### Table of mean nearest-neighbour distance and Young's modulus for crystals that contain cadmium

This table contains calculated mean nearest-neighbour distance and Young's modulus for 13 crystals that contain cadmium. Method: PBE. Code: unnamed code.

\begin{tabular}{lrrr}
\hline
crystal & structure & mean nearest-neighbour distance (Å) & Young's modulus (GPa) \\
\hline
ZnCd3O4 & Pm-3m & 2.341 & 125 \\
Cd2AgCCl & P4/mmm & 2.450 & 64 \\
CdAs & Pbca & 2.577 & 56 \\
Nb2ZnCdO7 & C2 & 1.915 & 54 \\
ZnCd3SeS3 & Pmm2 & 2.478 & 52 \\
MgCdS2 & P3m1 & 2.495 & 49 \\
Ga2CdSe4 & I-4 & 2.488 & 47 \\
CdHgS2 & Pmn2\_1 & 2.573 & 44 \\
Cd6Te2SeS3 & P31m & 2.629 & 40 \\
Mg2Cd2TeSe3 & P3m1 & 2.651 & 38 \\
CdHg2Te2Se & P3m1 & 2.791 & 35 \\
ZnCd2Sb2P4 & P-42m & 2.610 & 31 \\
InCd3 & Cu3Au type & 3.240 & 13 \\
\hline
\end{tabular}

Of the crystals listed, ZnCd3O4 has the highest Young's modulus (125 GPa) and InCd3 the lowest (13 GPa). Crystals with a larger mean nearest-neighbour distance tend to have a lower Young's modulus. An exception is CdAs: its mean nearest-neighbour distance is larger than that of Ga2CdSe4 (2.577 Å against 2.488 Å), yet its Young's modulus is higher (56 GPa against 47 GPa). Comparison of Cd2AgCCl with Nb2ZnCdO7 gives a further exception. For mean nearest-neighbour distance, Cd2AgCCl gives 2.450 Å and Nb2ZnCdO7 gives 1.915 Å, so Cd2AgCCl has the larger mean nearest-neighbour distance. For Young's modulus, Cd2AgCCl gives 64 GPa and Nb2ZnCdO7 gives 54 GPa, so the Young's modulus of Cd2AgCCl is higher. Averaged over the 4 crystals that contain zinc, the Young's modulus is 66 GPa. The average over the others is 43 GPa.